### Young's modulus, elastic constant C44, mean nearest-neighbour distance and elastic constant C13 of crystals of space group R3m from calculation

For 10 crystals of space group R3m, the Young's modulus, elastic constant C44, mean nearest-neighbour distance and elastic constant C13 listed here were calculated with GFN1-xTB, using tblite 0.8.0.

```
crystal     Young's modulus (GPa)  C44 (GPa)  mean nearest-neighbour distance (Å)  C13 (GPa)
B2PN                        404.6     161.16                                 1.70      93.99
B4SbAs2P                    273.9      99.89                                 2.03      57.83
HfSi4PbN8                   228.4      86.70                                 1.91     103.41
WS2                          95.9      14.48                                 2.42      15.34
Ga5As2P3                     89.6      31.41                                 2.45      33.67
AlGa3SbP3                    81.4      28.53                                 2.44      42.49
Ga2In3P5                     79.9      27.01                                 2.49      45.21
Al2GaIn4P7                   75.0      25.67                                 2.47      43.25
Al2In3P5                     74.1      24.88                                 2.48      43.25
In4BiAsP2                    43.4      14.50                                 2.65      38.67
```

Between WS2 and HfSi4PbN8 lies the full spread in elastic constant C13, from 15.34 GPa to 103.41 GPa. A higher elastic constant C44 is, for the most part, accompanied by a higher elastic constant C13. An exception appears with Ga5As2P3 and Al2In3P5. Although Ga5As2P3 has the higher elastic constant C44 (31.41 GPa against 24.88 GPa), its elastic constant C13 of 33.67 GPa is lower than the 43.25 GPa of Al2In3P5. These calculations leave open whether all of the crystals can be made. Some of them exist only on paper.